## Worked example: the outward shift of the neighbours, maximum shift of a host atom and density of states near the Fermi level of hafnium vacancies in crystals that contain selenium

For 6 hafnium vacancies in crystals that contain selenium, the outward shift of the neighbours, maximum shift of a host atom and density of states near the Fermi level were computed with r2SCAN+D3(BJ). The program used was the unnamed code. The table summarises the results.

```
crystal,crystal structure,defect,mean outward shift of neighbours (Å),max. shift of a host atom (Å),DOS within 0.4 eV of the Fermi level (states/eV per atom)
Hf3SnSe8,P-3m1,"Hf vacancy, cell of 35 atoms",0.00,0.13,0.41
HfTaTeSe3,Pm,"Hf vacancy (next to 3 Se and 3 Te), cell of 23 atoms",-0.05,0.33,0.35
HfPtTe2Se2,P3m1,"Hf vacancy, cell of 23 atoms",0.10,0.37,0.30
ZrHfTe2Se2,P3m1,"Hf vacancy, cell of 23 atoms",0.13,0.46,0.20
Hf2TeSe2S,Pm,"Hf vacancy (next to 2 S, 3 Se and 1 Te), cell of 23 atoms",0.10,0.61,0.30
Hf5Te3Se7,P3m1,"Hf vacancy (site 3 of 5), cell of 59 atoms",0.04,0.85,0.18
```

Broadly speaking, the density of states near the Fermi level decreases as the maximum shift of a host atom increases in this set, so that a larger maximum shift of a host atom generally means a lower density of states near the Fermi level. The tendency does not hold for every pair. Compare the Hf vacancy in Hf2TeSe2S and the Hf vacancy in ZrHfTe2Se2: the Hf vacancy in Hf2TeSe2S has the larger maximum shift of a host atom (0.61 Å against 0.46 Å), while its density of states near the Fermi level is higher (0.30 states/eV per atom against 0.20 states/eV per atom). Of the crystals in the table, the Hf vacancy in Hf5Te3Se7 has the largest maximum shift of a host atom, 0.85 Å, and the Hf vacancy in Hf3SnSe8 has the smallest, 0.13 Å.